### Results for point defects in crystals that contain antimony: maximum shift of a host atom and outward shift of the neighbours

The following table gives calculated values of the maximum shift of a host atom and outward shift of the neighbours for 15 point defects in crystals that contain antimony. All calculations were carried out with PBEsol in the unnamed plane-wave code.

| crystal | crystal structure | defect | max. shift of a host atom (Å) | mean outward shift of neighbours (Å) |
|---|---|---|---|---|
| Cd2Sn2Sb3P | C2 | Sn vacancy, cell of 31 atoms | 2.36 | -0.7 |
| Ga2SbAs | R3m | Sb vacancy (site 1 of 2), cell of 31 atoms | 0.53 | -0.3 |
| In5Sb2P3 | R3m | P vacancy (site 3 of 3), cell of 29 atoms | 0.49 | -0.3 |
| AlGaIn3Sb5 | R3m | Ga-on-Sb antisite (site 4 of 5), cell of 40 atoms | 0.19 | -0.2 |
| FeSbO4 | Cmmm | O vacancy (next to 2 Fe and 1 Sb), cell of 23 atoms | 0.63 | -0.1 |
| AlIn4Sb2P3 | R3m | Al-on-In antisite (site 2 of 4), cell of 30 atoms | 0.15 | -0.1 |
| SrZnSbF | P4/nmm | Zn-on-Sb antisite, cell of 32 atoms | 0.14 | -0.1 |
| LaPd2Sb2 | P4/nmm | Sb vacancy (4-fold site), cell of 29 atoms | 0.13 | -0.1 |
| ScBiSb2Te6 | – | Te vacancy (site 2 of 6), sheet, cell of 19 atoms | 0.20 | 0.0 |
| ScPd6Sb | P4/mmm | Sc vacancy, cell of 31 atoms | 0.04 | 0.0 |
| Y8SbAs3Te4 | R-3m | Y vacancy (next to 3 As and 3 Te), cell of 31 atoms | 0.10 | 0.0 |
| Nb6BiSb | Pm-3 | Nb vacancy, cell of 31 atoms | 0.10 | 0.0 |
| Ca4In4SbAs3 | R3m | As vacancy, cell of 23 atoms | 0.18 | 0.0 |
| ScPdSb | half-Heusler | Pd-on-Sc antisite, cell of 24 atoms | 0.08 | 0.1 |
| Ga2In2Sb3As | Cm | In-on-Ga antisite (next to 1 As and 3 Sb), cell of 32 atoms | 0.14 | 0.1 |

The maximum shift of a host atom and the outward shift of the neighbours largely ran against each other: a larger maximum shift of a host atom usually came with a smaller outward shift of the neighbours. One exception was the Te vacancy in ScBiSb2Te6: its maximum shift of a host atom was larger than that of the Zn-on-Sb antisite in SrZnSbF (0.20 Å against 0.14 Å), yet its outward shift of the neighbours, 0.0 Å, was larger than the -0.1 Å of the Zn-on-Sb antisite in SrZnSbF.

The tendency was likewise broken by the As vacancy in Ca4In4SbAs3 when set beside the Sb vacancy in LaPd2Sb2. Its maximum shift of a host atom was larger, 0.18 Å as opposed to 0.13 Å for the Sb vacancy in LaPd2Sb2, while its outward shift of the neighbours was larger, 0.0 Å as opposed to -0.1 Å. Splitting the table into the 3 crystals that contain phosphorus and the rest gave mean values of the maximum shift of a host atom of 1.00 Å and 0.21 Å, respectively.